For 7 crystals of space group Pm that contain palladium, the table lists net spin moment per atom, density of states near the Fermi level and degree of spin polarisation near the Fermi level. These are calculated values, obtained with r2SCAN in VASP. Bear in mind that the structures were relaxed with a different method, PBEsol, before these runs. The mean atomic mass isn't a calculated result, of course: it follows directly from the formula.

```
crystal     net moment per atom (μB)  DOS within 0.2 eV of the Fermi level (states/eV per atom)  degree of spin polarisation (%)  mean atomic mass (u)
Fe3Co4Pd                        1.99                                                        0.7                             62.4                 63.71
Fe4CoPd                         2.20                                                        0.6                             60.4                 64.79
Co5Pd3                          1.29                                                        0.7                             60.9                 76.74
CoPd4PtSi3                      0.15                                                        0.2                             22.3                 84.88
MnCo2Pd5                        1.17                                                        0.7                             59.6                 88.11
FeCo2Pd5                        1.08                                                        0.7                             65.0                 88.23
Co2Pd5Pt                        0.75                                                        0.8                             60.9                105.63
```

In most cases a higher mean atomic mass goes with a smaller net spin moment per atom, although there are exceptions. FeCo2Pd5 has a higher mean atomic mass than CoPd4PtSi3 (88.23 u against 84.88 u), but its net spin moment per atom, 1.08 μB, is larger than that of CoPd4PtSi3, 0.15 μB. If you take the 3 crystals that contain iron, their mean net spin moment per atom comes to 1.76 μB, against 0.84 μB for the remainder. Of all the crystals here, Fe4CoPd has the largest net spin moment per atom (2.20 μB) and CoPd4PtSi3 the smallest (0.15 μB).